**Values of band gaps in a set of crystals of two elements**

For 13 crystals of two elements, the band gaps were calculated with PBE0@PBE using GPAW, and the results are collected below. All calculations used structures relaxed beforehand with PBEsol. The listed mean atomic mass derives from composition alone, not from the calculations.

```
crystal	band gap (eV)	mean atomic mass (u)
SiO2 (P1)	8.31	20.0
CaF2 (Pnma)	10.92	26.0
MgS (rock salt)	4.53	28.2
Ca2Si (Pnma)	1.27	36.1
NbO2 (I4_1/a)	1.66	41.6
RbH (rock salt)	4.56	43.2
LiBr (rock salt)	7.06	43.4
SiGe (C2/m)	1.67	50.4
SrO (P6_3/mmc)	4.91	51.8
In2S3 (P6_1)	3.37	65.2
Sr2Si (Pnma)	1.40	67.8
OsP2 (Pnnm)	2.04	84.1
CsCl (CsCl type)	7.43	84.2
```

The table shows no clear relation between mean atomic mass and band gap. The mean atomic mass of OsP2 (84.1 u) is close to that of CsCl (84.2 u), yet their band gap values differ clearly (2.04 eV and 7.43 eV). Ca2Si sits at the bottom of the band gap range with 1.27 eV, and CaF2 at the top with 10.92 eV.